**Table of volume per atom and Young's modulus: crystals of the Cu3Au type**

Calculated with PBEsol in VASP: volume per atom and Young's modulus of 15 crystals of the Cu3Au type.

| crystal | volume per atom (Å³) | Young's modulus (GPa) |
|---|---|---|
| Ir3Ru | 13.88 | 620.6 |
| Ru3Mo | 13.82 | 455.6 |
| Pt3Rh | 14.63 | 263.3 |
| Co3Ag | 11.98 | 226.1 |
| ZnFe3 | 11.49 | 152.9 |
| Zr3Ga | 19.82 | 144.7 |
| NbCd3 | 18.97 | 144.0 |
| AlCo3 | 10.96 | 137.9 |
| MgZr3 | 21.60 | 114.1 |
| Cd3Ni | 17.17 | 83.6 |
| Mg3Bi | 23.75 | 40.4 |
| MgGa3 | 17.79 | 40.1 |
| SnPb3 | 29.19 | 35.2 |
| Zn3Pb | 18.95 | 19.4 |
| Sr3Li | 45.16 | 12.6 |

As a rule, where the Young's modulus is higher, the volume per atom is smaller. The tendency does not always hold. For Pt3Rh, the Young's modulus is higher than for AlCo3 (263.3 GPa against 137.9 GPa), and still its volume per atom is larger (14.63 Å³ against 10.96 Å³). The same break shows for Zr3Ga against Cd3Ni. With the higher Young's modulus, 144.7 GPa against 83.6 GPa, Zr3Ga still has a volume per atom that is larger, 19.82 Å³ against 17.17 Å³. Sr3Li has the largest volume per atom in the table, 45.16 Å³. AlCo3 has the smallest, 10.96 Å³.